GPAW 26.7.0 calculations at the PBEsol level were carried out for 11 crystals that contain sulfur, and the resulting formation energy and degree of spin polarisation near the Fermi level are tabulated below. The mean atomic mass is not a result of the calculations but follows directly from the formula.

| crystal | mean atomic mass (u) | formation energy (eV/atom) | degree of spin polarisation (%) |
|---|---|---|---|
| NaVS2 (R3m) | 34.5 | −1.0440 | 99 |
| Ti3VS6 (R-3) | 38.7 | −1.4229 | 16 |
| ScFeS3 (cubic perovskite) | 39.4 | −0.5114 | 69 |
| Y2Fe2S3O3 (P-4m2) | 43.4 | −1.5721 | 61 |
| MnS (NiAs type) | 43.5 | −0.5836 | 21 |
| Y2Co2S3O3 (P-4m2) | 44.0 | −1.5143 | 32 |
| MnCrSeS (P3m1) | 54.5 | −0.3638 | 40 |
| Fe3PtSiS2 (R-3m) | 65.0 | −0.1258 | 31 |
| MnMoSeS (P3m1) | 65.5 | −0.3296 | 10 |
| TaVS2 (R-3m) | 74.0 | −0.5771 | 1 |
| MnWSeS (P3m1) | 87.5 | −0.1130 | 5 |

Where the degree of spin polarisation near the Fermi level is higher, the mean atomic mass is, as a rule, lower. Against this trend, the mean atomic mass of MnCrSeS (54.5 u) is higher than that of Ti3VS6 (38.7 u), even though the degree of spin polarisation near the Fermi level of MnCrSeS (40 %) is higher than that of Ti3VS6 (16 %).

In the series MnCrSeS 40 %, MnMoSeS 10 %, MnWSeS 5 %, a single element is replaced by the next one down its group, and the degree of spin polarisation near the Fermi level falls at each step. Among the crystals listed, NaVS2 has the highest degree of spin polarisation near the Fermi level, at 99 %, and TaVS2 the lowest, at 1 %.